Results for crystals with the half-Heusler structure: density, band gap and lattice parameter a

Using VASP with PBE+rVV10L, we obtained the density, band gap and lattice parameter a of 6 crystals with the half-Heusler structure, listed in the table below. Unlike the other columns, the mean atomic mass comes from the formula and not from the calculations.

| crystal | mean atomic mass (u) | density (g/cm³) | band gap (eV) | a (Å) |
|---|---|---|---|---|
| VWSi | 87.6 | 8.54 | 0.0 | 5.891 |
| HgHF | 73.5 | 8.85 | 0.7 | 5.492 |
| CaHF | 20.0 | 2.46 | 4.6 | 5.452 |
| VCoSi | 46.0 | 5.80 | 0.6 | 5.405 |
| CdHF | 44.1 | 5.72 | 2.1 | 5.359 |
| ZnHF | 28.5 | 4.70 | 2.0 | 4.942 |

The table shows a tendency for the mean atomic mass to rise along with the lattice parameter a. CaHF and CdHF go against this tendency. CaHF has the larger lattice parameter a (5.452 Å against 5.359 Å), yet its mean atomic mass, 20.0 u, is lower than that of CdHF, 44.1 u.